Crystals that contain tin compared by formation energy and mean nearest-neighbour distance

Given: the formation energy and mean nearest-neighbour distance of 13 crystals that contain tin, as calculated with SCAN in VASP 6.6.1. Only the mean atomic mass is taken from the formula. The calculations do not supply it.

```
crystal                formation energy (eV/atom)  mean atomic mass (u)  mean nearest-neighbour distance (Å)
Si5Sn3 (Cmm2)                                0.18                    62                                 2.48
LiInSn (half-Heusler)                       -0.35                    80                                 2.89
KYSn2O6 (Amm2)                              -2.36                    46                                 2.13
Si3Ge3Sn2 (R3m)                              0.13                    67                                 2.46
Mo3Ge5Sn2 (I-4m2)                            0.57                    89                                 2.51
Nb6AlSn (Pm-3)                              -0.24                    88                                 2.63
SnS2 (Fd-3m)                                -0.47                    61                                 2.57
Sn4PbS5 (I4/mmm)                            -0.43                    84                                 2.84
Si2Ge5Sn (P3m1)                              0.08                    67                                 2.44
GeSn2N4 (P2_1/m)                             0.13                    52                                 1.93
Si3SnO8 (Immm)                              -2.56                    28                                 1.80
SiGe5Sn2 (R3m)                               0.09                    79                                 2.50
PdSn4 (Ccce)                                -0.20                   116                                 2.78
```

As a tendency, the mean nearest-neighbour distance is larger where the mean atomic mass is higher. An exception: Mo3Ge5Sn2 has a higher mean atomic mass than LiInSn (89 u against 80 u), and still its mean nearest-neighbour distance of 2.51 Å is smaller than that of LiInSn, 2.89 Å.